**Calculated mean nearest-neighbour distance, elastic constant C12 and elastic constant C33 of crystals of the NiAs type**

The table lists the mean nearest-neighbour distance, elastic constant C12 and elastic constant C33 of 6 crystals of the NiAs type. All values were calculated with PBE in the unnamed plane-wave code.

<table>
<tr><th>crystal</th><th>mean nearest-neighbour distance (Å)</th><th>C12 (GPa)</th><th>C33 (GPa)</th></tr>
<tr><td>TiCu</td><td>2.48</td><td>114.0</td><td>166.3</td></tr>
<tr><td>NbP</td><td>2.54</td><td>124.9</td><td>253.7</td></tr>
<tr><td>ZrN</td><td>2.30</td><td>138.3</td><td>513.4</td></tr>
<tr><td>NbC</td><td>2.24</td><td>167.7</td><td>548.9</td></tr>
<tr><td>TaN</td><td>2.22</td><td>223.4</td><td>634.1</td></tr>
<tr><td>MoN</td><td>2.18</td><td>242.7</td><td>571.5</td></tr>
</table>

The highest elastic constant C12 belongs to MoN. The lowest elastic constant C12 belongs to TiCu. Crystals with a higher elastic constant C33 mostly have a higher elastic constant C12 as well.

TaN and MoN go against this tendency. The elastic constant C33 of TaN is higher, at 634.1 GPa against 571.5 GPa. Yet its elastic constant C12 is lower, at 223.4 GPa against 242.7 GPa. The mean elastic constant C12 is 201.5 GPa for the 3 crystals that contain nitrogen. It is 135.5 GPa for all other crystals.